This table covers minimum direct gaps for 18 crystals that contain silicon. The numbers come from calculations. They were run in GPAW with r2SCAN. The crystal structures were relaxed beforehand with PBE. One column is not computed: the mean atomic mass. It is taken from the formula.

| crystal | mean atomic mass (u) | minimum direct gap (eV) |
|---|---|---|
| OsSi (P2_13) | 109 | 0.64 |
| MgSiSb2 (Pna2_1) | 74 | 1.27 |
| SiGe7 (P-43m) | 67 | 0.41 |
| SrY2Si2 (P4mm) | 64 | 0.73 |
| SiGe2PbS5 (Cm) | 60 | 1.38 |
| Si2Sn (P-3m1) | 58 | 0.21 |
| SiGe (R-3m) | 50 | 0.70 |
| Si4Ge (Cm) | 37 | 1.15 |
| ZrSiO4 (F-43m) | 31 | 5.45 |
| MgGa2SiO6 (P-6m2) | 29 | 1.03 |
| ZrSi3O8 (C222) | 25 | 5.21 |
| Ca2SiO4 (I4/mmm) | 25 | 5.70 |
| Si5GeC6 (P31m) | 24 | 2.75 |
| TiSiO4 (F-43m) | 23 | 4.69 |
| TiSi3O8 (P2/m) | 22 | 1.61 |
| SiO2 (P6_3/mmc) | 20 | 6.03 |
| SiO2 (C2) | 20 | 6.45 |
| SiO2 (fluorite) | 20 | 2.60 |

Compare the minimum direct gap with the mean atomic mass. Crystals with a larger minimum direct gap mostly have a lower mean atomic mass. This is a tendency, not a rule. ZrSiO4 and TiSi3O8 break this trend. ZrSiO4 has the larger minimum direct gap of the two, 5.45 eV against 1.61 eV. Yet its mean atomic mass is higher: 31 u against 22 u. A further exception follows. For Ca2SiO4, the minimum direct gap is 5.70 eV. For SiO2 (fluorite), it is 2.60 eV. So Ca2SiO4 has the larger minimum direct gap. But the mean atomic mass of Ca2SiO4 is higher, at 25 u against 20 u for SiO2 (fluorite). 9 of the crystals contain oxygen. Their mean minimum direct gap is 4.31 eV. For the others it is 1.03 eV. The top value of the minimum direct gap belongs to SiO2 (C2): 6.45 eV. The bottom value belongs to Si2Sn: 0.21 eV.